Calculations with SevenNet-0 in SevenNet gave the outward shift of the neighbours and defect formation energy shown below for 11 point defects in crystals that contain niobium.

| crystal | crystal structure | defect | mean outward shift of neighbours (Å) | defect formation energy (eV) |
|---|---|---|---|---|
| NbO | Pm-3m | Nb vacancy, cell of 23 atoms | 0.00 | −2.83 |
| TaNbB2O8 | I-4m2 | Ta-on-Nb antisite, cell of 48 atoms | −0.01 | −1.15 |
| Ta3Nb4VN8 | Cm | V-on-Nb antisite (site 4 of 4), cell of 32 atoms | −0.03 | 0.40 |
| TiNbAl6 | C2/m | Al vacancy (next to 8 Al, 1 Nb and 3 Ti), cell of 23 atoms | −0.04 | 1.42 |
| Ti4Nb3Al9 | P4/mmm | Al vacancy (next to 8 Al and 4 Ti), cell of 31 atoms | 0.00 | 1.57 |
| TiNb2MoN4 | P2/m | Nb-on-Ti antisite, cell of 32 atoms | 0.05 | 1.64 |
| TaNbC2 | Pmm2 | Nb vacancy, cell of 31 atoms | 0.10 | 3.33 |
| Zr3NbO8 | Pmm2 | O vacancy (site 2 of 6), cell of 23 atoms | 0.17 | 5.57 |
| KNbO3 | P4mm | Nb vacancy, cell of 29 atoms | −0.25 | 12.32 |
| NbPO5 | P4/nmm | P vacancy, cell of 27 atoms | −0.44 | 15.32 |
| K2TaNbO6 | Fm-3m | Ta vacancy, cell of 39 atoms | 0.11 | 16.96 |

Sorting by outward shift of the neighbours gives no clear ordering of the defect formation energy. The outward shift of the neighbours ranges from −0.44 Å for the P vacancy in NbPO5 to 0.17 Å for the O vacancy in Zr3NbO8.

All defects are neutral, and defect energies refer to atoms exchanged with the pure elements.